Below are gap between filled and empty levels and maximum atomic spin moment for 10 point defects in crystals that contain nitrogen. Every value is a calculated result. The calculations used PBEsol and were run in GPAW. The crystal structures were relaxed beforehand with PBE.

| crystal | crystal structure | defect | gap between filled and empty levels (eV) | max. spin moment of an atom (μB) |
|---|---|---|---|---|
| Sc3AlInN5 | Cm | Sc vacancy (site 3 of 3), cell of 29 atoms | 0.00 | 0.1 |
| Al5GaN6 | Cm | 8.33% C | 0.00 | 0.2 |
| Al2InN3 | Cmc2_1 | Hg-doped, cell of 36 atoms | 0.00 | 0.1 |
| Si2N2O | Cmc2_1 | Si vacancy, cell of 29 atoms | 0.19 | 0.4 |
| AlGa6InN8 | P-42m | Ga vacancy (site 2 of 3), cell of 31 atoms | 0.03 | 0.2 |
| LiH2N | Fddd | 25% Si | 0.37 | 0.2 |
| SiGe5N8 | I-4 | 20% Ga | 0.00 | 0.1 |
| Si2GeN4 | Cc | Al-doped, cell of 28 atoms | 0.00 | 0.0 |
| YAl3N4 | P3m1 | C-doped, cell of 32 atoms | 0.06 | 0.2 |
| ScAlGaN3 | P3m1 | N interstitial, cell of 37 atoms | 0.44 | 0.2 |

Sorting by maximum atomic spin moment gives a rough picture of the gap between filled and empty levels. Crystals with a larger maximum atomic spin moment mostly also have a larger gap between filled and empty levels. Compare the Si vacancy in Si2N2O with the N interstitial in ScAlGaN3. The maximum atomic spin moment is 0.4 μB for the Si vacancy in Si2N2O and 0.2 μB for the N interstitial in ScAlGaN3, so it is larger for the Si vacancy in Si2N2O. The gap between filled and empty levels is 0.19 eV for the Si vacancy in Si2N2O and 0.44 eV for the N interstitial in ScAlGaN3, which is smaller for the Si vacancy in Si2N2O.